**Minimum direct gap, ionisation energy and electron affinity across films with (10-10) faces**

Here we collect 12 films with (10-10) faces. For each, the minimum direct gap, ionisation energy and electron affinity were calculated with PBEsol, using GPAW. Before these calculations, the structures were relaxed with a different method, PBE.

| crystal | crystal structure | film | minimum direct gap (eV) | ionisation energy (eV) | electron affinity (eV) |
|---|---|---|---|---|---|
| LuF3(10-10) | P-3m1 | 13.4 Å | 6.60 | 8.692 | 2.096 |
| ScGa3N4(10-10) | – | 11 Å, Sc at the surface | 1.39 | 3.598 | 2.209 |
| CsTlI2(10-10) | P-3m1 | 18.0 Å | 2.84 | 5.572 | 2.819 |
| AlN(10-10) | wurtzite | 10.9 Å | 2.70 | 5.702 | 3.081 |
| BeTe(10-10) | wurtzite | 13.8 Å | 2.28 | 5.238 | 3.294 |
| Sc2GaN3(10-10) | P-3m1 | 10.9 Å | 1.28 | 4.397 | 3.361 |
| Sc2InN3(10-10) | P-3m1 | 11.3 Å | 0.42 | 3.788 | 3.443 |
| HfTiC2(10-10) | R-3m | 3.7 Å | 0.48 | 3.976 | 3.575 |
| LiMgP(10-10) | P-62m | 22.7 Å | 0.64 | 3.878 | 3.615 |
| ScGaN2(10-10) | R-3m | 3.6 Å | 1.15 | 4.341 | 3.716 |
| Zn4SeS3(10-10) | – | 13 Å, Se at the surface | 1.67 | 5.613 | 3.947 |
| PbSnS2(10-10) | R-3m | 7.3 Å | 0.87 | 5.062 | 4.304 |

For the minimum direct gap, the two extremes are LuF3(10-10), at 6.60 eV, and Sc2InN3(10-10), at 0.42 eV. Crystals with a larger minimum direct gap mostly have a higher ionisation energy as well, although this is a tendency rather than a strict rule. An exception appears with ScGa3N4(10-10) and HfTiC2(10-10). The ionisation energy of ScGa3N4(10-10) is lower (3.598 eV, against 3.976 eV for HfTiC2(10-10)), even though ScGa3N4(10-10) has the larger minimum direct gap (1.39 eV, against 0.48 eV).